**Values of transverse speed of sound, shear modulus and density of states near the Fermi level in crystals of two elements**

Calculations with PBE, run in VASP 6.6.1, provide the transverse speed of sound, shear modulus and density of states near the Fermi level of the 11 crystals of two elements below.

| crystal | structure | transverse speed of sound (km/s) | shear modulus (GPa) | DOS within 0.2 eV of the Fermi level (states/eV per atom) |
|---|---|---|---|---|
| AlNi | P4/mmm | 3.50 | 72.10 | 0.421 |
| MnCo3 | Pmmm | 3.54 | 112.33 | 1.558 |
| AgPb3 | Cu3Au type | 0.96 | 9.81 | 0.583 |
| AlP | R-3m | 4.40 | 43.45 | 0.437 |
| PtRu3 | Cu3Au type | 3.59 | 188.26 | 1.054 |
| NbMo | Imma | 2.96 | 81.38 | 0.615 |
| YAg | CsCl type | 2.02 | 27.66 | 0.660 |
| PtSi | wurtzite | 1.01 | 9.68 | 0.310 |
| Mg2Pt | antifluorite | 1.98 | 25.76 | 0.296 |
| Co2Ir | CdI2 type | 3.06 | 128.88 | 1.332 |
| PtSi | Pnma | 2.37 | 68.99 | 0.244 |

- PtRu3 shows the highest shear modulus in the table, at 188.26 GPa, while PtSi (wurtzite) shows the lowest shear modulus, at 9.68 GPa.
- Crystals with a higher shear modulus tend to have a higher transverse speed of sound as well, though not in every case.
- One exception involves Co2Ir and AlP. The shear modulus of Co2Ir (128.88 GPa) exceeds that of AlP (43.45 GPa), while its transverse speed of sound (3.06 km/s) is lower than that of AlP (4.40 km/s).